Density of states near the Fermi level and mean nearest-neighbour distance in crystals that contain sulfur

Calculations with LDA in VASP 6.6.1 give the density of states near the Fermi level and mean nearest-neighbour distance of the 7 crystals that contain sulfur shown in the table. Mean atomic masses derive from the formulas, not from the calculations.

| crystal | structure | mean atomic mass (u) | DOS within 0.2 eV of the Fermi level (states/eV per atom) | mean nearest-neighbour distance (Å) |
|---|---|---|---|---|
| GeSnTe2S2 | Pm | 85 | 0.40 | 2.657 |
| SrNbBiS6 | P312 | 65 | 0.44 | 2.520 |
| HgS | rock salt | 116 | 0.46 | 2.710 |
| Ni3Sn2S2 | R-3m | 68 | 0.49 | 2.297 |
| Pd4S | P-42_1c | 92 | 0.50 | 2.328 |
| CrCS | Pmn2_1 | 32 | 0.64 | 1.790 |
| FeS | NiAs type | 44 | 1.04 | 2.260 |

FeS has the highest density of states near the Fermi level in the table, at 1.04 states/eV per atom, and GeSnTe2S2 the lowest, at 0.40 states/eV per atom. Mean nearest-neighbour distance and density of states near the Fermi level tend to move in opposite directions, a larger mean nearest-neighbour distance mostly going with a lower density of states near the Fermi level. HgS departs from this: its mean nearest-neighbour distance is larger than that of GeSnTe2S2 (2.710 Å against 2.657 Å), yet its density of states near the Fermi level is higher (0.46 states/eV per atom against 0.40 states/eV per atom).